### Change in volume per atom, substitution energy and distance to the site's neighbours of gallium-doped crystals

Here we have 10 gallium-doped crystals, and the table gives their change in volume per atom, substitution energy and distance to the site's neighbours as we calculate them with r2SCAN in the unnamed code.

| crystal | crystal structure | defect | change in volume (%) | substitution energy (eV) | mean distance to neighbours (Å) |
|---|---|---|---|---|---|
| SnO2 | Pbcn | Ga-doped, cell of 24 atoms | -1.422 | 1.90 | 2.00 |
| YB6 | Pm-3m | Ga-doped, cell of 28 atoms | 6.331 | 3.44 | 2.00 |
| Pb3O4 | Pbam | Ga-doped, cell of 28 atoms | 2.281 | -0.18 | 2.32 |
| YSi2 | I4_1/amd | Ga-doped, cell of 54 atoms | 0.196 | -0.42 | 2.39 |
| Si | Ia-3 | Ga-doped, cell of 64 atoms | 0.007 | 0.37 | 2.43 |
| CaSi2 | R-3m | Ga-doped, −1.2% biaxial strain in the (0001) plane, cell of 48 atoms | -0.094 | 0.14 | 2.44 |
| Sr3LaSi8 | R32 | Ga-doped, cell of 24 atoms | 0.568 | -0.39 | 2.45 |
| Co | hcp | Ga-doped, cell of 36 atoms | 1.167 | -0.15 | 2.51 |
| LaRhSi3 | I4mm | Ga-doped, cell of 25 atoms | 0.680 | 0.02 | 2.66 |
| InPd3 | I4/mmm | Ga-doped, cell of 32 atoms | -0.989 | 0.18 | 2.78 |

Ga-doped YB6 has the largest change in volume per atom in the table, 6.331 %, and Ga-doped SnO2 has the smallest, -1.422 %. If we plot substitution energy against change in volume per atom for these crystals, we get no clear pattern.

The defect energies we give are for neutral defects, with atoms exchanged with the pure elements.